Films that contain lithium: band gap and mean nearest-neighbour distance

Recorded below are the band gap and mean nearest-neighbour distance of 13 films that contain lithium. Every value was calculated with PBEsol using the unnamed code.

```
crystal,crystal structure,film,band gap (eV),mean nearest-neighbour distance (Å)
LiAg3(10-10),P6_3/mmc,9.8 Å,0.00,2.75
SrCaLi4(10-10),–,"11 Å, Sr at the surface",0.00,3.16
Li3Gd2Ag5(110),–,"11 Å, Gd at the surface",0.00,2.82
LiGaAu(110),half-Heusler,6.4 Å,0.00,2.52
Li3Ga2Cd(010),–,"9 Å, Cd at the surface",0.00,2.68
Li5Mg2(110),–,"11 Å, Mg at the surface",0.00,3.02
Li4Cd2AgAu(110),–,"9 Å, Au at the surface",0.00,2.72
LiCu2F5(001),Cmcm,4.9 Å,0.24,1.87
LiAgCl2(10-10),R-3m,5.4 Å,2.47,2.41
LiCuBrCl(11-20),P3m1,5.8 Å,2.53,2.30
LiTaO3(11-20),R3c,5.1 Å,3.93,1.86
LiCl(110),rock salt,3.6 Å,5.26,2.29
LiF(110),rock salt,4.3 Å,5.78,1.95
```

The largest mean nearest-neighbour distance belongs to SrCaLi4(10-10) (3.16 Å) and the smallest to LiTaO3(11-20) (1.86 Å). On the whole, the band gap is smaller where the mean nearest-neighbour distance is larger. LiCuBrCl(11-20) and LiCu2F5(001) do not fit the pattern. With 2.30 Å, LiCuBrCl(11-20) has a larger mean nearest-neighbour distance than LiCu2F5(001) with 1.87 Å, yet the band gap of LiCuBrCl(11-20) (2.53 eV) is larger than that of LiCu2F5(001) (0.24 eV). LiCuBrCl(11-20) and LiCl(110) are close in mean nearest-neighbour distance, at 2.30 Å and 2.29 Å, yet distinctly apart in band gap, at 2.53 eV and 5.26 eV.